Calculated outward shift of the neighbours and maximum atomic spin moment of zirconium vacancies

This table gives the outward shift of the neighbours and maximum atomic spin moment of 10 zirconium vacancies as calculated with PBEsol in Quantum ESPRESSO.

| crystal | crystal structure | defect | mean outward shift of neighbours (Å) | max. spin moment of an atom (μB) |
|---|---|---|---|---|
| Zr3N4 | I-43d | Zr vacancy, cell of 27 atoms | 0.44 | 0.380 |
| Zr3TiO8 | I-42m | Zr vacancy (8-fold site), cell of 23 atoms | 0.21 | 0.488 |
| ZrHfO4 | Pmn2_1 | Zr vacancy, cell of 23 atoms | 0.20 | 0.669 |
| BaZrO3 | cubic perovskite | Zr vacancy, cell of 34 atoms | 0.12 | 0.391 |
| ZrHf3O8 | P-4m2 | Zr vacancy, cell of 47 atoms | 0.08 | 0.577 |
| Zr3GeO8 | I-42m | Zr vacancy (4-fold site), cell of 23 atoms | 0.06 | 0.547 |
| ZrO2 | P4_2/nmc | Zr vacancy, cell of 23 atoms | 0.06 | 0.616 |
| Zr3HfO8 | P-42m | Zr vacancy (site 1 of 2), cell of 23 atoms | 0.06 | 0.612 |
| BaZr2PbO6 | I4mm | Zr vacancy, cell of 29 atoms | 0.05 | 0.741 |
| ZrV | CsCl type | Zr vacancy, cell of 31 atoms | 0.04 | 1.953 |

The largest maximum atomic spin moment in this set belongs to the Zr vacancy in ZrV (1.953 μB) and the smallest to the Zr vacancy in Zr3N4 (0.380 μB). Crystals with a larger maximum atomic spin moment tend to have a smaller outward shift of the neighbours. Compare the Zr vacancy in ZrHfO4 with the Zr vacancy in Zr3GeO8: although the Zr vacancy in ZrHfO4 has the larger maximum atomic spin moment, 0.669 μB as opposed to 0.547 μB, its outward shift of the neighbours (0.20 Å) is larger than that of the Zr vacancy in Zr3GeO8 (0.06 Å).